**Calculated defect formation energy and density of states near the Fermi level of point defects in crystals that contain boron**

The table lists the defect formation energy and density of states near the Fermi level of 12 point defects in crystals that contain boron, calculated with PBE in Quantum ESPRESSO.

| crystal | crystal structure | defect | defect formation energy (eV) | DOS within 0.4 eV of the Fermi level (states/eV per atom) |
|---|---|---|---|---|
| YScCo4B4 | P4/mmm | Sc vacancy, cell of 39 atoms | 4.527 | 0.46 |
| CoNiB2 | Amm2 | Co vacancy, cell of 23 atoms | 1.685 | 0.45 |
| CoNi2B3 | Amm2 | B vacancy (site 3 of 4), cell of 35 atoms | 0.274 | 0.45 |
| Ta3B2 | P4/mbm | Ta vacancy (12-fold site), cell of 29 atoms | 2.103 | 0.34 |
| WB2 | P6_3/mmc | C interstitial, cell of 49 atoms | 5.061 | 0.28 |
| B2TeS2 | – | B-on-Te antisite, sheet, cell of 35 atoms | -0.817 | 0.28 |
| LiB2C4 | Cmmm | Li vacancy, cell of 27 atoms | 2.334 | 0.22 |
| LaB6 | Pm-3m | La interstitial, cell of 29 atoms | 10.018 | 0.19 |
| ZrAlB4 | Pmmm | Zr vacancy, cell of 23 atoms | 3.428 | 0.18 |
| ScTaB4 | Pmmm | Sc-on-Ta antisite, −1.5% biaxial strain in the (001) plane, cell of 24 atoms | -0.069 | 0.15 |
| B3AsN2 | Imm2 | H interstitial, cell of 31 atoms | 1.378 | 0.06 |
| GaInBAs3 | P3m1 | Ga-on-In antisite, cell of 24 atoms | -0.629 | 0.06 |

Sorting by defect formation energy gives no clear ordering of the density of states near the Fermi level. The 3 crystals that contain cobalt have a mean density of states near the Fermi level of 0.45 states/eV per atom. The others average 0.20 states/eV per atom.